**Table of volume per atom and density for crystals that contain ruthenium**

The table lists volume per atom and density for 18 crystals that contain ruthenium, calculated with PBEsol in VASP. Mean atomic masses come from the chemical formulas, not from the calculations.

```
crystal	structure	volume per atom (Å³)	density (g/cm³)	mean atomic mass (u)
Co3Ru2Si10	R-3m	13.38	5.46	43.99
Ba2AlRuO6	Fm-3m	12.09	6.85	49.87
RuSnS4	Cmmm	19.94	4.83	58.00
Rb2HgRuF6	Fm-3m	20.91	4.66	58.66
IrRuO4	P2_1/c	9.49	10.42	59.55
NiPdRu2Si4	Pm	13.24	7.52	59.95
AlNiCuRu	P4mm	12.15	8.56	62.57
RuSi	zinc blende	18.20	5.89	64.58
Al3Cu2Ru5	P2/m	12.89	9.19	71.34
MnRu3Ge4	R3	13.85	9.72	81.08
Ta2RuN3	P-6	11.09	12.60	84.17
RuSe2	Pa-3	17.28	8.30	86.34
RuGe	P2_13	14.14	10.20	86.85
Co2Ru3Mo3	R32	13.37	11.00	88.62
CoRuSn2	P6/mmm	18.02	9.15	99.36
Ni2PtRh2Ru	C2/m	12.80	13.39	103.23
HfTiRu3	P4mm	15.12	11.63	105.91
Ta2RuOs	Imm2	15.74	17.23	163.30
```

No crystal in the table exceeds Ta2RuOs in density (17.23 g/cm³), and none falls below Rb2HgRuF6 (4.66 g/cm³). A higher mean atomic mass generally goes with a higher density here, though not in every case.

Not every pair fits. Although the mean atomic mass of RuSe2 is higher than that of IrRuO4 (86.34 u, 59.55 u), its density, 8.30 g/cm³, is lower than the 10.42 g/cm³ of IrRuO4. Although its atoms are heavier, RuSe2 is less dense than IrRuO4. The reason is the volume per atom, 17.28 Å³ for RuSe2 against 9.49 Å³ for IrRuO4, since density is mean atomic mass over volume per atom. The 3 crystals that contain silicon have a mean density of 6.29 g/cm³, the others one of 9.85 g/cm³. For Rb2HgRuF6, the mean atomic mass is 58.66 u and the density is 4.66 g/cm³. For IrRuO4, they are 59.55 u and 10.42 g/cm³. The mean atomic masses nearly agree, while the densities do not.